## Calculated effective hole mass, effective electron mass and band gap for crystals that contain aluminium

The effective hole mass, effective electron mass and band gap of 7 crystals that contain aluminium were computed at the LDA (VWN) level with FLEUR MaX-R8.1. The table below collects the results. These calculations started from structures that had already been relaxed with PBEsol.

\begin{tabular}{lrrr}
\hline
crystal & hole mass (mₑ) & electron mass (mₑ) & band gap (eV) \\
\hline
Al4InN5 (R-3m) & 0.7 & 0.5 & 2.75 \\
YAl2InN4 (P3m1) & 0.5 & 0.2 & 1.35 \\
YAlO3 (Imma) & 1.0 & 0.8 & 4.32 \\
Al2InP3 (P3m1) & 0.3 & 0.3 & 1.17 \\
Al2SbAs (P-4m2) & 0.2 & 0.1 & 0.60 \\
AlP (zinc blende) & 0.3 & 0.3 & 1.46 \\
Sc2AlInN4 (R-3m) & 0.6 & 0.5 & 1.28 \\
\hline
\end{tabular}

As a tendency, the effective hole mass was larger for crystals with a larger band gap. AlP was an exception when compared with Sc2AlInN4. Its band gap was larger, 1.46 eV against 1.28 eV, and yet its effective hole mass was smaller, 0.3 mₑ against 0.6 mₑ. YAlO3 had the largest band gap in the table (4.32 eV), and Al2SbAs had the smallest band gap (0.60 eV).